# Computed electron affinity and mean nearest-neighbour distance for sheets that contain copper

For 9 sheets that contain copper, the electron affinity and mean nearest-neighbour distance were calculated with PBEsol in GPAW. The values are collected in the following table.

| crystal | electron affinity (eV) | mean nearest-neighbour distance (Å) |
|---|---|---|
| CuF2 | 6.832 | 1.9157 |
| CuCl | 4.050 | 2.3465 |
| CuTe2Cl | 4.155 | 2.4041 |
| CuBr | 3.651 | 2.4528 |
| CuTe2Br | 4.170 | 2.4721 |
| CuTe2I | 4.169 | 2.5385 |
| CuI | 2.649 | 2.5788 |
| CuBiCl4 | 4.229 | 2.5890 |
| CuSbBr4 | 4.268 | 2.6969 |

Of all entries, CuSbBr4 shows the largest mean nearest-neighbour distance and CuF2 the smallest, with values of 2.6969 Å and 1.9157 Å. Knowing the electron affinity of a crystal in this table gives no clear indication of its mean nearest-neighbour distance.